This table lists 8 crystals that contain scandium together with their elastic constant C11, Poisson's ratio and mean nearest-neighbour distance, each computed with WC as implemented in SIESTA.

```
crystal,structure,C11 (GPa),Poisson's ratio,mean nearest-neighbour distance (Å)
ScGaO3,R-3c,319.18,0.302,1.8795
ScInCu2O4,P-3m1,191.53,0.384,1.9100
ScAlO3,R-3,367.03,0.292,1.9254
ScNbB4,P6/mmm,618.87,0.129,2.0132
Sc2GaN3,I4/mmm,417.44,0.215,2.1694
ScN,rock salt,429.17,0.188,2.2373
ScS,rock salt,279.09,0.274,2.5761
ScRu,CsCl type,264.13,0.334,2.7498
```

Across the table, the Poisson's ratio spans from 0.129 in ScNbB4 up to 0.384 in ScInCu2O4. On the whole, the data show an inverse tendency, with a lower Poisson's ratio mostly found alongside a higher elastic constant C11. Comparing ScGaO3 with ScS illustrates a departure from the trend. With an elastic constant C11 of 319.18 GPa against 279.09 GPa, ScGaO3 might be expected to follow the pattern, yet its Poisson's ratio of 0.302 is higher than the 0.274 found for ScS. The mean Poisson's ratio is 0.326 for the 3 crystals that contain oxygen and 0.228 for all others.